Listed here are 7 crystals of space group I-4m2 with their lattice parameter a, formation energy and band gap, calculated at the optB86b-vdW level using VASP.

```
crystal      a (Å)  formation energy (eV/atom)  band gap (eV)
Hg5Se3S2     4.323                       -0.15           0.00
GeBi2Te2Se2  6.001                       -0.12           0.00
GeSb2Te2Se2  5.881                       -0.07           0.00
GaPb         5.678                        0.17           0.00
Cd5Se3S2     4.275                       -0.61           0.60
Zn5Se3S2     3.946                       -0.76           1.41
Mg5Se3S2     4.133                       -1.39           2.77
```

The formation energy ranges from -1.39 eV/atom for Mg5Se3S2 to 0.17 eV/atom for GaPb. Where one crystal has a larger band gap than another, its formation energy is in most cases lower. Taking the 4 crystals that contain sulfur as a group, I obtain a mean formation energy of -0.73 eV/atom, against -0.01 eV/atom for all other entries.